Calculated values of density, elastic constant C11 and mean nearest-neighbour distance are given below for 7 crystals that contain calcium. All calculations used BEEF-vdW and were run in VASP 6.6.1.

```
crystal             density (g/cm³)  C11 (GPa)  mean nearest-neighbour distance (Å)
CaBiAsO6 (P312)                5.60        207                                1.977
Ca2NbAlO6 (Fm-3m)              4.22        301                                2.075
Ca2ScTaO6 (Fm-3m)              5.03        317                                2.167
Ca3SiO (Pm-3m)                 2.57        125                                2.564
Ca6SiGeO2 (P4/mmm)             2.90        121                                2.568
Ca3GeO (Pm-3m)                 3.21        117                                2.578
CaTe (zinc blende)             3.05         27                                3.096
```

The highest elastic constant C11 belongs to Ca2ScTaO6 (317 GPa) and the lowest to CaTe (27 GPa). There is a general tendency for the mean nearest-neighbour distance to be smaller where the elastic constant C11 is higher. Compare Ca2ScTaO6 with CaBiAsO6: elastic constant C11 317 GPa against 207 GPa, mean nearest-neighbour distance 2.167 Å against 1.977 Å. Here the higher elastic constant C11 comes with a larger mean nearest-neighbour distance, contrary to the tendency.

Calculations of this kind do not show whether all of these crystals can be made, and some exist only on paper.